# Table of densities of states near the Fermi level for a set of crystals that contain strontium

The table below lists the densities of states near the Fermi level of 9 crystals that contain strontium, as calculated with r2SCAN+rVV10 in VASP 6.6.1. Before the present calculations, r2SCAN had been used to relax the crystal structures. The mean atomic mass listed in the table is not a result of the calculations but follows directly from the chemical formula.

```
crystal    structure  DOS within 0.2 eV of the Fermi level (states/eV per atom)  mean atomic mass (u)
SrScSi4        I-4m2                                                      0.339                    41
SrCaNb2O6       Imm2                                                      0.288                    41
SrHfTi2O6     P4/mmm                                                      0.467                    46
Sr2ZrRuO6     P4/mmm                                                      0.202                    46
Sr2CuWO6        I4/m                                                      0.288                    52
Sr2CrPbO6      Fm-3m                                                      0.480                    53
Sr2HfTaO6       I4/m                                                      0.219                    63
Sr2TaBiO6     P4/mmm                                                      0.097                    66
SrPd2BiP        I4mm                                                      0.422                   108
```

No clear relation between mean atomic mass and density of states near the Fermi level is apparent in this table. Although the mean atomic mass of Sr2CuWO6 (52 u) is close to that of Sr2CrPbO6 (53 u), their densities of states near the Fermi level differ markedly, at 0.288 states/eV per atom and 0.480 states/eV per atom. The density of states near the Fermi level ranges from 0.097 states/eV per atom for Sr2TaBiO6 to 0.480 states/eV per atom for Sr2CrPbO6.